# Table of band gap, mean nearest-neighbour distance and density for crystals of three elements

This table covers band gap, mean nearest-neighbour distance and density for 15 crystals of three elements. The numbers come from calculations. They were run in SIESTA 5.4.2 with WC. The mean atomic mass is known from the formula alone. The calculations do not produce it.

| crystal | structure | band gap (eV) | mean nearest-neighbour distance (Å) | mean atomic mass (u) | density (g/cm³) |
|---|---|---|---|---|---|
| CdSn2Te3 | P-3m1 | 0.000 | 3.088 | 122 | 6.7 |
| Rb2PdI6 | Fm-3m | 0.000 | 2.970 | 115 | 5.1 |
| In4CuAg | I422 | 0.000 | 2.825 | 105 | 8.4 |
| MgCdTe2 | P3m1 | 1.320 | 2.809 | 98 | 4.8 |
| Mg2PdPt | Heusler | 0.000 | 2.728 | 88 | 9.3 |
| Ga3As2N | Imm2 | 0.000 | 2.148 | 62 | 5.5 |
| Si2GeSn | P3m1 | 0.000 | 2.468 | 62 | 4.2 |
| In2CdO4 | spinel | 0.867 | 2.204 | 58 | 6.8 |
| Ca3SbN | Pm-3m | 0.351 | 2.604 | 51 | 3.8 |
| ZrTiN2 | P4/mmm | 0.000 | 2.207 | 42 | 6.4 |
| BaCaO4 | Cmmm | 2.455 | 1.862 | 40 | 4.7 |
| KNa3Cl4 | Pm-3m | 4.828 | 2.921 | 31 | 2.1 |
| Sc2AlN3 | I4/mmm | 0.173 | 2.104 | 26 | 4.2 |
| GaAl3N4 | Pmm2 | 2.495 | 1.906 | 26 | 4.2 |
| ZrSi3O8 | R3m | 4.896 | 1.649 | 25 | 2.1 |

- There is a trend here. Where the mean atomic mass is higher, the mean nearest-neighbour distance is mostly larger as well.
- Ga3As2N and KNa3Cl4 break this trend. Ga3As2N has the higher mean atomic mass of the two, 62 u against 31 u. Yet its mean nearest-neighbour distance is smaller: 2.148 Å against 2.921 Å.
- CdSn2Te3 has the largest mean nearest-neighbour distance in the table, at 3.088 Å. ZrSi3O8 has the smallest, at 1.649 Å.